Crystals of four elements: band gap and mean nearest-neighbour distance

This table covers 14 crystals of four elements. Their band gap and mean nearest-neighbour distance were calculated in the unnamed code at the r2SCAN level. The mean atomic mass column is taken from the formulas rather than computed.

| crystal | structure | band gap (eV) | mean nearest-neighbour distance (Å) | mean atomic mass (u) |
|---|---|---|---|---|
| ZnHg2Pb3Te6 | P3m1 | 0.470 | 2.8817 | 154.5 |
| HfTiSbP | P6_3mc | 0.000 | 2.5820 | 94.8 |
| Zn2CdSb2P4 | P-42m | 0.000 | 2.5801 | 67.8 |
| Ti4In2NO | P-3m1 | 0.000 | 2.3188 | 56.4 |
| ZrTlCuN2 | P-4m2 | 0.000 | 2.2752 | 77.4 |
| Zr2Nb2CN3 | P4mm | 0.000 | 2.2086 | 52.8 |
| BaNb2PbO6 | P4/mmm | 0.000 | 2.2054 | 62.6 |
| Ba2TaBiO6 | C2/m | 2.843 | 2.1713 | 76.1 |
| Sr2TiSnO6 | Pmm2 | 2.690 | 2.0991 | 43.8 |
| KLaTi2O6 | P4/mmm | 2.269 | 2.0984 | 37.0 |
| GaBiTeO6 | P312 | 2.838 | 1.9872 | 55.8 |
| ScAl2InN4 | I-4 | 3.032 | 1.9586 | 33.7 |
| CdCu2SnO4 | P-31m | 0.000 | 1.9097 | 52.8 |
| MgZnSi4O10 | Amm2 | 4.676 | 1.7283 | 22.6 |

- In this set, the mean nearest-neighbour distance is largest for ZnHg2Pb3Te6 (2.8817 Å) and smallest for MgZnSi4O10 (1.7283 Å).
- Looking across the table, mean nearest-neighbour distance and mean atomic mass mostly move together, a larger mean nearest-neighbour distance usually meaning a higher mean atomic mass.
- Despite a mean nearest-neighbour distance of 2.3188 Å, larger than the 2.1713 Å of Ba2TaBiO6, Ti4In2NO has a mean atomic mass of 56.4 u, which is lower than the 76.1 u of Ba2TaBiO6.
- Another exception is KLaTi2O6. Compared with CdCu2SnO4, it has a larger mean nearest-neighbour distance, 2.0984 Å against 1.9097 Å, yet a mean atomic mass that is lower, 37.0 u against 52.8 u.

As with all such calculations, it remains open whether all of these crystals can be made. Several exist only on paper.